## Calculated band gaps: crystals of two elements

Calculations with B3PW91 in PySCF 2.15.1 gave band gaps for 10 crystals of two elements. The table collects the results. Relaxation of the structures was done separately, with rev-vdW-DF2. Unlike the other columns, the mean atomic mass follows directly from the formula.

| crystal | mean atomic mass (u) | band gap (eV) |
|---|---|---|
| GaN (P-6m2) | 41.87 | 2.8 |
| WSe2 (P6_3/mmc) | 113.93 | 1.9 |
| BN (P6_3/mmc) | 12.41 | 5.2 |
| SnS (Pnma) | 75.38 | 1.7 |
| WS2 (P6_3/mmc) | 82.65 | 2.0 |
| BN (P-6m2) | 12.41 | 6.0 |
| BAs (P6_3/mmc) | 42.87 | 0.0 |
| AlN (P-6m2) | 20.49 | 3.3 |
| GeSe (Pnma) | 75.80 | 1.6 |
| MoTe2 (P6_3/mmc) | 117.05 | 1.6 |

The table shows a tendency. As the mean atomic mass grows, the band gap mostly falls. Compare WSe2 with BAs. The mean atomic mass of WSe2 is higher: 113.93 u against 42.87 u. The band gap of WSe2 is larger: 1.9 eV against 0.0 eV. One element moves down its group in BN (P-6m2) 6.0 eV, AlN 3.3 eV, GaN 2.8 eV. The band gap declines at every step. Averaged over the 4 crystals that contain nitrogen, the band gap is 4.3 eV. Averaged over the others, it is 1.5 eV.